The table below lists the maximum shift of a host atom, defect formation energy, outward shift of the neighbours and gap between filled and empty levels of 7 point defects in crystals that contain gallium, calculated with PBE+D3(BJ) in Quantum ESPRESSO.

| crystal | crystal structure | defect | max. shift of a host atom (Å) | defect formation energy (eV) | mean outward shift of neighbours (Å) | gap between filled and empty levels (eV) |
|---|---|---|---|---|---|---|
| Ga3InTeSe3 | P3m1 | Se vacancy (site 2 of 3), −2.4% biaxial strain in the (0001) plane, cell of 31 atoms | 0.29 | 1.784 | -0.282 | 0.272 |
| Ga2In2TeSe3 | P3m1 | Se vacancy (site 2 of 3), −3% biaxial strain in the (0001) plane, cell of 31 atoms | 0.31 | 1.882 | -0.305 | 0.000 |
| GaInS2 | R3m | S vacancy (next to 3 In), cell of 27 atoms | 0.31 | 1.900 | -0.271 | 1.135 |
| GaIn3Se3S | P3m1 | Se vacancy (site 1 of 3), cell of 31 atoms | 0.29 | 2.058 | -0.283 | 0.470 |
| GaIn3Se4 | P3m1 | In vacancy (site 2 of 3), cell of 31 atoms | 1.68 | 2.206 | -0.407 | 0.000 |
| GaIn3Te2Se2 | P3m1 | Se vacancy (next to 3 In), cell of 31 atoms | 0.26 | 2.433 | -0.257 | 0.160 |
| Ga3InSe3S | P3m1 | Ga vacancy (site 3 of 3), cell of 31 atoms | 0.86 | 2.491 | -0.449 | 0.000 |

The Se vacancy in GaIn3Te2Se2 has the largest outward shift of the neighbours in the table, at -0.257 Å, and the Ga vacancy in Ga3InSe3S the smallest, at -0.449 Å. Crystals with a larger maximum shift of a host atom mostly have a smaller outward shift of the neighbours. It does not hold for the S vacancy in GaInS2 and the Se vacancy in GaIn3Se3S. Here the crystal with the larger maximum shift of a host atom, the S vacancy in GaInS2 (0.31 Å against 0.29 Å), is also the one whose outward shift of the neighbours is larger (-0.271 Å against -0.283 Å). Defect energies are given for neutral defects, with atoms exchanged with the pure elements.